### Table: ionisation energy and minimum direct gap for films with (11-20) faces

For 14 films with (11-20) faces we calculated the ionisation energy and minimum direct gap with PBE in VASP, and the results are in the table below.

| crystal | crystal structure | film | ionisation energy (eV) | minimum direct gap (eV) |
|---|---|---|---|---|
| CsRbI2(11-20) | – | 11 Å, Rb at the surface | 5.2 | 3.422 |
| AlN(11-20) | – | 11 Å, Al at the surface | 5.8 | 2.939 |
| Zn3Cd2S5(11-20) | R3m | 4.0 Å | 6.1 | 2.471 |
| MgCd2Te3(11-20) | P3m1 | 4.7 Å | 5.6 | 2.201 |
| Si5Ge(11-20) | P3m1 | 3.9 Å, H-capped | 5.1 | 2.130 |
| Zn5TeSe2S2(11-20) | R3m | 8.1 Å | 5.5 | 1.846 |
| Ge3Sn(11-20) | R3m | 4.2 Å, H-capped | 5.0 | 1.838 |
| ZnCd2Te3(11-20) | P3m1 | 6.8 Å | 5.3 | 1.523 |
| Ge(11-20) | P6_3/mmc | 8.1 Å, H-capped | 4.7 | 1.487 |
| La2ZnP2Te(11-20) | P-6m2 | 9.2 Å | 4.5 | 1.169 |
| AlB2SbP2(11-20) | P3m1 | 7.2 Å | 4.9 | 0.626 |
| CdSiAs2(11-20) | – | 8 Å, As at the surface | 4.9 | 0.524 |
| In3SbAsN(11-20) | P3m1 | 8.3 Å | 4.7 | 0.354 |
| Sn2Pb3Se3S2(11-20) | R-3m | 6.4 Å | 4.2 | 0.294 |

There is a rough trend that the ionisation energy is higher where the minimum direct gap is larger. The trend breaks for CsRbI2(11-20) and MgCd2Te3(11-20). CsRbI2(11-20) has a minimum direct gap of 3.422 eV and MgCd2Te3(11-20) one of 2.201 eV, yet the ionisation energy is 5.2 eV for CsRbI2(11-20) and 5.6 eV for MgCd2Te3(11-20), so lower for CsRbI2(11-20). Si5Ge(11-20) and ZnCd2Te3(11-20) also go against the trend: the minimum direct gap of Si5Ge(11-20) is larger (2.130 eV against 1.523 eV), yet its ionisation energy is lower (5.1 eV against 5.3 eV). In terms of ionisation energy, Sn2Pb3Se3S2(11-20) sits at the low end with 4.2 eV and Zn3Cd2S5(11-20) at the high end with 6.1 eV. The mean ionisation energy is 5.5 eV for the 4 crystals that contain cadmium and 5.0 eV for all other crystals in the table.